The band gaps of 9 crystals that contain arsenic were calculated with PBE0 by means of VASP. The values are reported in the table below. All calculations were performed on structures that had been relaxed with PBE beforehand. The mean atomic mass is included for comparison. It is obtained from the formula rather than from the calculations.

| crystal | structure | band gap (eV) | mean atomic mass (u) |
|---|---|---|---|
| MnAs2O6 | P-31m | 3.5 | 33 |
| InAs | wurtzite | 0.8 | 95 |
| K2CuAs | Cmcm | 2.4 | 54 |
| Al4SbAs3 | Amm2 | 2.2 | 57 |
| Ga2SbAs | P3m1 | 0.6 | 84 |
| Ga4SbAs3 | P-43m | 1.3 | 78 |
| Al4As3P | Pc | 2.8 | 45 |
| Ga2SbAs | P-4m2 | 1.0 | 84 |
| GaInAsP | Pmm2 | 1.5 | 73 |

At one end of the range lies MnAs2O6, with a band gap of 3.5 eV, and at the other end lies Ga2SbAs (P3m1), with a band gap of 0.6 eV. Crystals with a higher mean atomic mass tend to have a smaller band gap. The tendency does not hold for InAs and Ga2SbAs (P3m1). Here InAs has the higher mean atomic mass (95 u, against 84 u for Ga2SbAs (P3m1)), but its band gap, 0.8 eV, is larger than the 0.6 eV found for Ga2SbAs (P3m1). Of the crystals listed, 4 contain gallium. Their mean band gap is 1.1 eV, against 2.3 eV for the others.